## Crystals of space group P3m1, computed minimum optical phonon frequency, elastic constant C11 and elastic constant C44

The table holds calculated minimum optical phonon frequency, elastic constant C11 and elastic constant C44 of 8 crystals of space group P3m1. Method: MACE-MPA-0. Program: MACE. Unlike the other values, the mean atomic mass is fixed by the formula.

```
crystal,min. optical phonon at Γ (cm⁻¹),mean atomic mass (u),C11 (GPa),C44 (GPa)
CuRu,45.0,82.3,343.16,71
Al3NiCuPt,78.2,66.4,242.29,34
InCuAgPd3,73.6,100.9,192.28,22
NbMoSi,89.2,72.3,186.32,17
MgCd2Co3O6,25.8,43.5,161.04,17
Zn5HgTeS5,18.4,67.9,84.55,14
Mn2HgS3,19.5,67.8,63.04,9
CdSiSeC,61.1,57.9,46.23,5
```

Where the elastic constant C11 is higher, the elastic constant C44 is mostly higher too. CuRu has the highest elastic constant C44 in the table, 71 GPa. The lowest elastic constant C44 belongs to CdSiSeC, with 5 GPa. Split the table by whether the crystals contain copper. The 3 that do have a mean elastic constant C44 of 42 GPa. The others have a mean of 12 GPa. Whether all these crystals can be made is not shown by this kind of calculation. Some are known only on paper.